Calculated density of states near the Fermi level and maximum atomic spin moment of films that contain chromium

This table collects the density of states near the Fermi level and maximum atomic spin moment of 13 films that contain chromium. The values come from PBE calculations carried out in VASP.

```
crystal          crystal structure                    film  DOS within 0.2 eV of the Fermi level (states/eV per atom)  max. spin moment of an atom (μB)
TiCrS2(10-10)                P-3m1                   5.9 Å                                                      0.350                               3.4
CrSb2(010)                    Pnnm                  10.3 Å                                                      0.612                               3.4
VCrPt4(100)                   C2/m                   4.2 Å                                                      1.435                               3.2
CrAs(010)                        –  7 Å, As at the surface                                                      0.718                               3.0
CrCoSi2(001)                  P2_1                  13.7 Å                                                      0.654                               2.9
CrCo2Si(110)               Heusler                   8.0 Å                                                      0.987                               2.7
Cr3Se4(001)                   C2/m                   5.7 Å                                                      0.898                               2.5
ZrCrRu2(110)                P4/mmm                   4.5 Å                                                      1.276                               2.3
CrO2(100)                 P4_2/mnm                  11.1 Å                                                      0.361                               2.2
NbCr3C4(100)                  C2/m                  14.4 Å                                                      0.686                               1.9
V3Cr2B10(11-20)                  –  8 Å, Cr at the surface                                                      0.498                               1.3
MnCrB8(100)                   C2/m                   5.4 Å                                                      0.458                               1.2
CrSi(001)                    P2_13                   4.6 Å                                                      0.633                               0.0
```

The maximum atomic spin moment and the density of states near the Fermi level show no evident connection here. The density of states near the Fermi level ranges from 0.350 states/eV per atom for TiCrS2(10-10) to 1.435 states/eV per atom for VCrPt4(100).